This file holds volume per atom, density and formation energy for 18 crystals that contain cadmium. The values come from optB88-vdW calculations run in SIESTA 5.4.2. Note on mean atomic mass: it is derived from the formula alone.

```
crystal          structure  volume per atom (Å³)  density (g/cm³)  mean atomic mass (u)  formation energy (eV/atom)
CdSnTe2              P-6m2                  41.3             4.89                121.58                      -0.121
CdTe              wurtzite                  36.5             5.47                120.00                      -0.381
Zn2Cd3HgTe6           P3m1                  34.2             5.80                119.51                      -0.322
Cd2Hg2TeS3            P3m1                  28.7             6.14                106.22                      -0.473
Cd3Se2S              I-4m2                  28.4             5.14                 87.87                      -0.670
LuCdSn        half-Heusler                  27.1             8.31                135.36                      -0.112
Mg2Cd2TeS3            P3m1                  27.0             3.83                 62.15                      -1.079
CaCdSn2             P4/mmm                  26.2             6.18                 97.48                      -0.439
CsRbY2Cd2N4           P222                  25.1             4.47                 67.70                      -0.570
CdSnS2                P4mm                  25.0             4.91                 73.81                      -0.485
Mn2CdHgS4             P3m1                  24.2             4.72                 68.89                      -0.623
La2Cd3Pt3             Amm2                  22.8            10.94                150.04                      -0.690
CdPbPF              P4/nmm                  20.8             7.39                 92.40                      -0.955
Cd2Pd               I4/mmm                  18.7             9.78                110.41                      -0.310
Zn2CdGeSn2O8          C2/m                  13.4             6.05                 48.66                      -1.611
ZnCdSnO4              Imma                  13.3             6.44                 51.50                      -1.681
Sc4ZnCdO8            F-43m                  12.7             4.53                 34.69                      -3.254
ZnGa4CdO8            F-43m                  11.4             6.06                 41.76                      -1.918
```

The largest volume per atom belongs to CdSnTe2 (41.3 Å³). The smallest volume per atom belongs to ZnGa4CdO8 (11.4 Å³). Sorting by formation energy roughly sorts by volume per atom too. Crystals with a higher formation energy mostly have a larger volume per atom.

Cd2Pd is an exception. Its formation energy is higher than that of Cd3Se2S (-0.310 eV/atom against -0.670 eV/atom). Yet its volume per atom is smaller: 18.7 Å³ against 28.4 Å³. LuCdSn and CdTe are another exception. LuCdSn has the higher formation energy (-0.112 eV/atom against -0.381 eV/atom), but its volume per atom is smaller: 27.1 Å³ against 36.5 Å³.